## Films with (010) faces that contain copper: mean nearest-neighbour distance and surface energy

Each row of the table is one of 13 films with (010) faces that contain copper. The columns hold mean nearest-neighbour distance and surface energy. These were obtained from calculations with MACE-MPA-0 in MACE.

```
crystal        crystal structure    film  mean nearest-neighbour distance (Å)  surface energy (J/m²)
Al7Cu(010)                  Cmmm  11.5 Å                                 2.70                  0.829
NiCu2Pt(010)                C2/m   7.9 Å                                 2.51                  1.829
CoNiCu(010)                 Imm2   8.8 Å                                 2.45                  2.066
Cu2GeTe3(010)               Imm2  18.8 Å                                 2.57                  0.226
CoCuAg(010)               P2_1/m   5.4 Å                                 2.45                  1.161
Co9Cu(010)                  Amm2   6.3 Å                                 2.42                  2.675
Hf2Al3Cu(010)                 Cm   4.3 Å                                 2.69                  1.478
MgCu2O3(010)                Pmmn   9.5 Å                                 1.96                  1.148
Al5NiCu4(010)                 Cm   6.1 Å                                 2.46                  1.314
Cu5Pt(010)                  Cmmm  16.1 Å                                 2.59                  1.463
AlNiCu(010)                   Cm   5.5 Å                                 2.47                  1.569
NiCu3(010)                  C2/m   5.0 Å                                 2.45                  1.709
CuWO4(010)                  P2/c   5.5 Å                                 1.90                  0.229
```

Knowing the surface energy of a crystal in this table says little about its mean nearest-neighbour distance. For Al7Cu(010), the mean nearest-neighbour distance is 2.70 Å. No other crystal in the table reaches this value. At the other end, CuWO4(010) has the smallest mean nearest-neighbour distance, 1.90 Å.